None of the numbers below were measured. The change in volume per atom and density of states near the Fermi level of these 10 point defects in crystals that contain gallium were calculated with PBEsol in VASP.

```
crystal	crystal structure	defect	change in volume (%)	DOS within 0.4 eV of the Fermi level (states/eV per atom)
MgGaNi2	Heusler	In-doped, cell of 32 atoms	1.12	0.570
TaGa3	I4/mmm	Ge-doped, cell of 36 atoms	0.26	0.293
GaAu	Pnma	25% Si	-0.92	0.270
GaBSb2	R3m	25% Sn	3.30	0.265
AlGaBi2	P3m1	25% Si, +2% biaxial strain in the (0001) plane	-0.78	0.207
Ga4Sb3P	P-43m	16.7% Sn	-0.11	0.190
Ga2AsN	R3m	25% S	9.47	0.179
AlGa3Sb2As2	R3m	25% Ge	0.00	0.150
Ga2SbAs	R3m	Sn-doped, cell of 28 atoms	-0.19	0.125
Al2Ga2PN3	P3m1	Si-doped, cell of 32 atoms	-0.19	0.094
```

Of all the crystals here, In-doped MgGaNi2 has the highest density of states near the Fermi level (0.570 states/eV per atom) and Si-doped Al2Ga2PN3 the lowest (0.094 states/eV per atom). In this table, density of states near the Fermi level and change in volume per atom show no clear connection.

Among the 3 crystals that contain aluminium, the mean density of states near the Fermi level is 0.150 states/eV per atom. The remaining crystals average 0.270 states/eV per atom. The density of states near the Fermi level barely differs between GaAu with 25% Si (0.270 states/eV per atom) and GaBSb2 with 25% Sn (0.265 states/eV per atom), but the change in volume per atom clearly does, at -0.92 % and 3.30 %.